Below are 17 crystals of space group R3m with their shear modulus and elastic constant C13. The values come from calculations with MACE-MPA-0, run in MACE.

```
crystal      shear modulus (GPa)  C13 (GPa)
BaHfSe2                        4      42.37
GeSn9                         11      27.63
In2CS                         15       2.96
MgZnTe2                       16      24.92
Ga2In2Sb3N                    19      33.49
Pb4TeSeS2                     22      34.60
Al2CuAg                       30      67.41
SrCaRh3O8                     33      73.47
MgMnSeS                       34      47.80
MgZn4O5                       43      81.87
Al6GaP7                       44      52.24
ZrNbSiN                       46     102.80
Hf2CoAuSn2                    53      89.23
MgSnN2                        57      70.16
Mg3CdSiSnO8                   63     100.99
HfVWC2                        98     189.98
Hf3TiC3N                     188     139.52
```

Most pairs of crystals follow one pattern. The one with the higher elastic constant C13 also has the higher shear modulus. One exception is BaHfSe2 against MgZnTe2. BaHfSe2 has the higher elastic constant C13 (42.37 GPa against 24.92 GPa), but its shear modulus is lower: 4 GPa against 16 GPa.